Maximum zone-centre phonon frequency without LO shift and shear modulus of crystals of space group Cm

Here are 14 crystals of space group Cm with their maximum zone-centre phonon frequency without LO shift and shear modulus. The values were calculated with Stillinger-Weber, using LAMMPS. The mean atomic mass is fixed by the formula, so it is not something the calculations produced.

```
crystal      max. phonon at Γ, no LO shift (cm⁻¹)  shear modulus (GPa)  mean atomic mass (u)
Hg6Te3SeS2                                 331.71                16.74                 144.1
Zn2CdHg2Te5                                264.99                17.77                 128.2
Hg6TeSe2S3                                 336.76                19.72                 132.1
Hg4TeS3                                    339.75                20.25                 128.3
ZnCd2Te3                                   258.73                20.58                 112.2
Cd5HgTe5S                                  339.72                20.97                 119.4
Zn3Cd3Te5Se                                288.74                23.03                 104.2
Zn6Te5S                                    404.15                25.45                  88.5
Zn3Hg5Se4S4                                417.61                25.60                 102.7
ZnCd2Hg2S5                                 425.99                28.61                  85.2
Zn2Cd2HgS5                                 450.31                32.50                  71.6
Zn2CdSe2S                                  431.80                33.41                  72.2
Zn3Cd5S8                                   439.11                34.29                  63.4
Zn5Cd3Se3S5                                440.18                34.38                  66.3
```

On the whole, the mean atomic mass goes down as the shear modulus goes up: where the shear modulus is higher, the mean atomic mass is mostly lower. Compare Hg6TeSe2S3 with Zn2CdHg2Te5: the shear modulus is 19.72 GPa for Hg6TeSe2S3 and 17.77 GPa for Zn2CdHg2Te5, so Hg6TeSe2S3 has the higher shear modulus. Even so, its mean atomic mass of 132.1 u is higher than the 128.2 u of Zn2CdHg2Te5. If you separate out the 8 crystals that contain tellurium, their mean shear modulus is 20.56 GPa, compared with 31.46 GPa for the rest. Zn5Cd3Se3S5 has the highest shear modulus in the table, at 34.38 GPa. The lowest shear modulus belongs to Hg6Te3SeS2, at 16.74 GPa.